**Table of volume per atom and density for crystals that contain ruthenium**

Calculations with r2SCAN in the unnamed plane-wave code yield the volume per atom and density for 18 crystals that contain ruthenium. These values make up the table. No calculation enters the mean atomic mass. It is derived from the formula of each crystal.

| crystal | volume per atom (Å³) | density (g/cm³) | mean atomic mass (u) |
|---|---|---|---|
| Sc2AlRu (P4/mmm) | 17.6 | 5.13 | 54.49 |
| Co3NiRuSi10 (Cm) | 13.0 | 5.24 | 41.16 |
| NiRu2Si6 (Immm) | 14.0 | 5.66 | 47.70 |
| Sc3Ru2 (P6_3/m) | 19.7 | 5.68 | 67.40 |
| Pd3RuSi8 (Pm-3m) | 15.5 | 5.76 | 53.75 |
| Sr2ZrRuO6 (P4/mmm) | 13.3 | 5.81 | 46.35 |
| BaSrRuO4 (I4mm) | 14.3 | 6.45 | 55.72 |
| Ti2RuC2N (P-3m1) | 9.8 | 6.61 | 39.14 |
| La2TiRuO6 (P4/mmm) | 12.3 | 7.05 | 52.28 |
| Ta2Al5Ru (P4/mmm) | 15.5 | 8.00 | 74.73 |
| NbRuSb (half-Heusler) | 19.5 | 8.96 | 105.25 |
| TiNbPtRu (P4mm) | 15.5 | 11.67 | 109.23 |
| Ru5Mo (P-6m2) | 13.8 | 12.02 | 100.22 |
| TiAgPtRu (F-43m) | 15.3 | 12.27 | 112.97 |
| RhRu11 (Amm2) | 13.5 | 12.45 | 101.22 |
| Rh2Ru (Immm) | 13.6 | 12.46 | 102.30 |
| Ru8W (I4/mmm) | 13.8 | 13.25 | 110.27 |
| Ru2W (P-3m1) | 14.6 | 14.61 | 128.66 |

The density broadly follows the mean atomic mass. Compare Sc2AlRu with Ti2RuC2N. The mean atomic mass is 54.49 u for Sc2AlRu and 39.14 u for Ti2RuC2N. The density, however, is 5.13 g/cm³ for Sc2AlRu and 6.61 g/cm³ for Ti2RuC2N, so it is lower for Sc2AlRu. The atoms in Sc2AlRu are heavier than those in Ti2RuC2N. They also occupy more room, 17.6 Å³ per atom against 9.8 Å³. The volume difference is the larger effect, and it makes Sc2AlRu the less dense crystal. The 3 crystals that contain silicon have a mean density of 5.55 g/cm³. The others average 9.49 g/cm³. The density ranges from 5.13 g/cm³ for Sc2AlRu to 14.61 g/cm³ for Ru2W.